Distance to the site's neighbours, change in volume per atom and substitution energy computed for a set of point defects in crystals that contain manganese

This table collects calculated distance to the site's neighbours, change in volume per atom and substitution energy for 12 point defects in crystals that contain manganese, obtained with MACE-MPA-0 in MACE 0.3.16.

```
crystal,crystal structure,defect,mean distance to neighbours (Å),change in volume (%),substitution energy (eV)
MnCN2,R-3m,"P-doped, cell of 32 atoms",1.6555,2.809,1.96
MnCoB4,Pmm2,"Ru-doped, cell of 24 atoms",2.1672,2.574,0.05
MnFe2Si,Heusler,"Ru-doped, cell of 32 atoms",2.4744,1.631,0.02
MnCd2S3,P3m1,"Se-doped, cell of 24 atoms",2.6198,1.219,0.17
MnSe,Immm,"I-doped, +2% biaxial strain in the (11-20) plane, cell of 36 atoms",2.9299,1.144,1.09
MnCo2Sn,Heusler,"Fe-doped, cell of 32 atoms",2.5947,0.073,0.46
MnBi2Se4,C2/m,"Sn-doped, cell of 28 atoms",3.1926,-0.235,-0.28
MnB2,P6/mmm,"Fe-doped, cell of 24 atoms",2.2127,-0.238,0.83
MnPt3,Cu3Au type,"Cu-doped, cell of 32 atoms",2.7758,-0.280,1.14
Mn2Ni3Pd3,P-4m2,"Cu-doped, cell of 32 atoms",2.7013,-0.569,0.50
MgMnTe2,P-4m2,"Ga-doped, cell of 32 atoms",2.7593,-0.672,1.26
BaMn2As2,I4/mmm,"La-doped, cell of 25 atoms",3.6382,-2.345,-0.40
```

P-doped MnCN2 has the largest change in volume per atom in the set, 2.809 %, while La-doped BaMn2As2 has the smallest change in volume per atom, -2.345 %. Crystals with a larger change in volume per atom tend to have a smaller distance to the site's neighbours. The tendency does not hold for Se-doped MnCd2S3 and Fe-doped MnB2. Although Se-doped MnCd2S3 has a larger change in volume per atom, 1.219 % against -0.238 %, its distance to the site's neighbours of 2.6198 Å is larger than the 2.2127 Å of Fe-doped MnB2. I-doped MnSe and Cu-doped Mn2Ni3Pd3 also depart from the tendency. Although I-doped MnSe has the larger change in volume per atom of the two (1.144 % against -0.569 %), its distance to the site's neighbours of 2.9299 Å is larger than the 2.7013 Å found for Cu-doped Mn2Ni3Pd3. With a change in volume per atom of -0.235 %, Sn-doped MnBi2Se4 is close to Fe-doped MnB2 at -0.238 %. The distance to the site's neighbours of Sn-doped MnBi2Se4, 3.1926 Å, differs clearly from the 2.2127 Å of Fe-doped MnB2. All defects are neutral. Their energies refer to atoms exchanged with the pure elements.